The table lists maximum zone-centre phonon frequency without LO shift, elastic constant C11, lattice parameter a and Young's modulus for 8 crystals of space group R3m that contain germanium. I calculated all values with Tersoff in LAMMPS.

```
crystal  max. phonon at Γ, no LO shift (cm⁻¹)  C11 (GPa)  a (Å)  Young's modulus (GPa)
SiGe9                                  423.91        161  3.984                    139
Si5Ge9                                 500.70        167  3.941                    139
Si3Ge7                                 499.48        165  3.951                    138
Si9Ge5                                 515.48        172  3.897                    137
Si7Ge3                                 523.56        173  3.888                    135
Si11Ge3                                528.55        174  3.875                    134
Si9Ge                                  530.18        176  3.857                    133
Si13Ge                                 532.55        177  3.852                    133
```

A larger lattice parameter a tends to go with a higher Young's modulus, though not in every case. Si3Ge7 and Si5Ge9 go against this. Si3Ge7 has the larger lattice parameter a (3.951 Å against 3.941 Å), yet its Young's modulus is lower: 138 GPa against 139 GPa.